# Notes on maximum zone-centre phonon frequency without LO shift, volume per atom and electronic permittivity of crystals with the zinc-blende structure

I ran PBE+D3 calculations in Quantum ESPRESSO for 6 crystals with the zinc-blende structure and collected their maximum zone-centre phonon frequency without LO shift, volume per atom and electronic permittivity in the table below.

| crystal | max. phonon at Γ, no LO shift (cm⁻¹) | volume per atom (Å³) | electronic relative permittivity |
|---|---|---|---|
| AlSb | 308.88 | 29.620 | 11.85 |
| AlAs | 352.93 | 23.045 | 9.47 |
| AlP | 434.60 | 20.537 | 8.13 |
| GaN | 529.50 | 11.573 | 5.98 |
| AlN | 650.18 | 10.543 | 4.61 |
| BN | 1037.55 | 5.901 | 4.60 |

There is no swap anywhere. The sequence by volume per atom matches the sequence by electronic permittivity entry for entry.